## Density of states near the Fermi level and work function for a set of films with (10-10) faces

The following table contains the density of states near the Fermi level and work function of 8 films with (10-10) faces. All values are calculated, using PBEsol in CP2K. Structural relaxation was carried out separately, with r2SCAN, before the present calculations.

\begin{tabular}{lrrrr}
\hline
crystal & crystal structure & film & DOS within 0.2 eV of the Fermi level (states/eV per atom) & work function (eV) \\
\hline
Co2PdSi6(10-10) & P-3m1 & 13.1 Å & 0.36 & 4.9 \\
WB3(10-10) & R-3m & 6.0 Å & 0.37 & 5.4 \\
AgPtBi2(10-10) & P-3m1 & 11.5 Å & 0.42 & 4.1 \\
PdTe(10-10) & NiAs type & 10.8 Å & 0.48 & 4.7 \\
Nb2Al3Cu(10-10) & P6\_3/mmc & 13.3 Å & 0.52 & 4.3 \\
HfNi2Sb(10-10) & P6\_3/mmc & 10.8 Å & 0.71 & 4.0 \\
Ti3In3Ir2(10-10) & P-62m & 6.3 Å & 0.83 & 4.4 \\
ScOs2(10-10) & P6\_3/mmc & 13.4 Å & 1.11 & 3.6 \\
\hline
\end{tabular}

- ScOs2(10-10) shows the highest density of states near the Fermi level, 1.11 states/eV per atom, whereas Co2PdSi6(10-10) shows the lowest, 0.36 states/eV per atom.
- The work function and the density of states near the Fermi level tend to move in opposite directions: where the work function is larger, the density of states near the Fermi level is mostly lower.
- The tendency does not hold for Ti3In3Ir2(10-10) and AgPtBi2(10-10). Although the work function of Ti3In3Ir2(10-10) is larger (4.4 eV, compared with 4.1 eV), its density of states near the Fermi level of 0.83 states/eV per atom is higher than the 0.42 states/eV per atom of AgPtBi2(10-10).